Results: lattice parameter a, maximum zone-centre phonon frequency without LO shift and static permittivity for crystals with the zinc-blende structure

For 8 crystals with the zinc-blende structure I calculated the lattice parameter a, maximum zone-centre phonon frequency without LO shift and static permittivity with r2SCAN, using the unnamed code. The results are in the table.

\begin{tabular}{lrrr}
\hline
crystal & a (Å) & max. phonon at Γ, no LO shift (cm⁻¹) & static relative permittivity \\
\hline
BN & 3.610 & 1043.18 & 6.9 \\
BeO & 3.796 & 726.27 & 6.9 \\
GeC & 4.568 & 671.86 & 10.5 \\
BeS & 4.869 & 563.96 & 7.1 \\
ScN & 4.872 & 499.79 & 12.5 \\
AlSb & 6.177 & 314.07 & 11.5 \\
ZnS & 5.389 & 273.16 & 8.5 \\
ZnTe & 6.114 & 176.11 & 10.5 \\
\hline
\end{tabular}

On the whole, the lattice parameter a is larger where the static permittivity is higher. One pair that does not fit is ScN (static permittivity 12.5, lattice parameter a 4.872 Å) and ZnTe (static permittivity 10.5, lattice parameter a 6.114 Å). The static permittivity of ScN is higher, and still its lattice parameter a is smaller.